Calculations with HSE06, performed in the unnamed plane-wave code, provide the maximum atomic spin moment and gap between filled and empty levels of the 14 point defects in crystals that contain silicon gathered in the following table. All calculations start from crystal structures that were first relaxed with PBE.

```
crystal	crystal structure	defect	max. spin moment of an atom (μB)	gap between filled and empty levels (eV)
Si2GeO6	C2	Si vacancy, cell of 35 atoms	0.8	2.75
Si3SnO8	Immm	Si vacancy (6-fold site), cell of 35 atoms	0.6	0.00
MgHfSi2O7	C2	Au-doped, cell of 44 atoms	0.6	2.46
Si3Ge3N8	Pm	Si vacancy (site 1 of 3), cell of 27 atoms	0.5	0.60
Ti3Si3N8	P-6	B-doped, cell of 42 atoms	0.4	0.29
MgSiN2	P3m1	C-doped, cell of 36 atoms	0.4	0.00
Mg2SiO4	spinel	Mg vacancy, cell of 55 atoms	0.2	0.00
ZnSiO3	R-3	Zn-on-Si antisite, cell of 40 atoms	0.2	0.99
LuScSi2O7	C2	Cd-doped, cell of 44 atoms	0.2	0.11
Si3GeO8	P2/m	Bi-doped, cell of 48 atoms	0.2	1.21
SiGeO4	P2_1/c	Bi-doped, cell of 48 atoms	0.2	1.12
SiGeSn2O8	Cmm2	Bi-doped, cell of 48 atoms	0.1	0.42
LiSiNO	Pca2_1	Cd-doped, cell of 32 atoms	0.1	0.62
Si2GeN4	I-42d	N vacancy, cell of 27 atoms	0.1	0.83
```

The gap between filled and empty levels does not follow the maximum atomic spin moment in any recognizable way across these crystals.